Using VASP with PBEsol, we obtained the surface energy and mean nearest-neighbour distance of 17 films that contain silicon, listed below.

| crystal | crystal structure | film | surface energy (J/m²) | mean nearest-neighbour distance (Å) |
|---|---|---|---|---|
| TiSi(010) | Cmmm | 10.3 Å | 1.400 | 2.617 |
| ZrHfPdPtSi2(010) | Pmc2_1 | 15.1 Å | 2.518 | 2.545 |
| TiSiGe(010) | C2/c | 8.4 Å | 1.692 | 2.540 |
| MgAl2Si2(11-20) | P-3m1 | 4.1 Å | 0.958 | 2.532 |
| TaSi2(001) | I4/mmm | 4.1 Å | 2.267 | 2.508 |
| ZrNiSi2(100) | Pmn2_1 | 3.8 Å | 1.707 | 2.403 |
| PtSi(100) | Pnma | 11.1 Å | 1.739 | 2.391 |
| PdIrSi2(100) | Pmn2_1 | 3.5 Å | 1.675 | 2.353 |
| NiPdSiGe(100) | Pmn2_1 | 5.2 Å | 1.559 | 2.308 |
| Co2SiGe(001) | P2_1 | 13.5 Å | 2.218 | 2.291 |
| Co2NiSi6(11-20) | P-3m1 | 5.7 Å | 1.885 | 2.282 |
| Co2PtSi6(001) | Immm | 5.7 Å | 1.938 | 2.278 |
| ZrSiC2(11-20) | P6_3mc | 8.2 Å | 1.209 | 1.926 |
| SiGeO4(100) | Cmmm | 6.1 Å | 1.029 | 1.746 |
| LiInSi2O6(001) | C2/c | 7.6 Å | 1.414 | 1.693 |
| Si2C3(001) | C2/m | 4.2 Å | 2.142 | 1.650 |
| SiN2(110) | Pa-3 | 7.9 Å | 4.669 | 1.583 |

At the two ends of the surface energy range sit SiN2(110), with 4.669 J/m², and MgAl2Si2(11-20), with 0.958 J/m². In this table, the surface energy and the mean nearest-neighbour distance show no clear relation. The surface energy hardly separates TiSi(010) (1.400 J/m²) from LiInSi2O6(001) (1.414 J/m²), whereas the mean nearest-neighbour distance does (2.617 Å versus 1.693 Å).